Calculated outward shift of the neighbours, maximum shift of a host atom and defect formation energy of point defects in crystals that contain sulfur

This table holds outward shift of the neighbours, maximum shift of a host atom and defect formation energy for 17 point defects in crystals that contain sulfur. The calculations used SevenNet-0 as implemented in SevenNet 0.13.0.

\begin{tabular}{lrrrrr}
\hline
crystal & crystal structure & defect & mean outward shift of neighbours (Å) & max. shift of a host atom (Å) & defect formation energy (eV) \\
\hline
Cd2SeS & R-3m & S vacancy, cell of 27 atoms & 0.184 & 0.194 & 1.4 \\
Ge2Se3S & – & Se vacancy (site 1 of 3), sheet, cell of 35 atoms & 0.315 & 0.321 & 0.2 \\
CdHgS2 & Cm & S vacancy (next to 1 Cd and 3 Hg), −2.4\% biaxial strain in the (10-10) plane, cell of 31 atoms & -0.286 & 0.776 & 0.9 \\
Hg2TeS & P-4m2 & Hg vacancy, −0.5\% biaxial strain in the (001) plane, cell of 31 atoms & -0.182 & 0.452 & 0.6 \\
LiHS & Pmc2\_1 & H vacancy (site 1 of 2), cell of 23 atoms & 0.427 & 0.428 & 1.2 \\
ZnS & I-4m2 & S vacancy, −1\% biaxial strain in the (001) plane, cell of 31 atoms & -0.398 & 0.400 & 4.0 \\
AlGaCu2S4 & I-4 & Cu vacancy (site 2 of 2), +2.25\% biaxial strain in the (001) plane, cell of 31 atoms & -0.018 & 0.061 & 0.3 \\
PbS & rock salt & Pb-on-S antisite, cell of 32 atoms & 0.096 & 0.096 & 3.2 \\
Pb3SeS2 & P-3m1 & S vacancy (site 2 of 2), cell of 35 atoms & 0.103 & 0.131 & 1.3 \\
Y4Te4SeS & Imm2 & Y vacancy (next to 1 S and 2 Se), cell of 29 atoms & 0.246 & 1.983 & 3.9 \\
MoS2 & – & Mo vacancy, sheet, cell of 35 atoms & 0.007 & 0.062 & 2.4 \\
Li2S & antifluorite & S vacancy, cell of 47 atoms & 0.289 & 0.289 & 3.7 \\
NaS2 & I-42d & Na vacancy (6-fold site), cell of 23 atoms & 0.038 & 0.428 & 1.9 \\
V4GeS8 & F-43m & V vacancy, cell of 25 atoms & 0.016 & 0.128 & 2.9 \\
FeS2 & Pnnm & Fe-on-S antisite, +2\% biaxial strain in the (001) plane, cell of 24 atoms & 0.133 & 0.175 & 1.6 \\
PtSeS & – & S-on-Se antisite, sheet, cell of 36 atoms & -0.011 & 0.043 & 0.0 \\
ZnCd3S4 & Cm & Zn-on-Cd antisite (site 1 of 3), cell of 32 atoms & -0.152 & 0.185 & -0.3 \\
\hline
\end{tabular}

We see no clear link between the maximum shift of a host atom and the defect formation energy here.

The defects are neutral. Their energies are for atoms exchanged with the pure elements.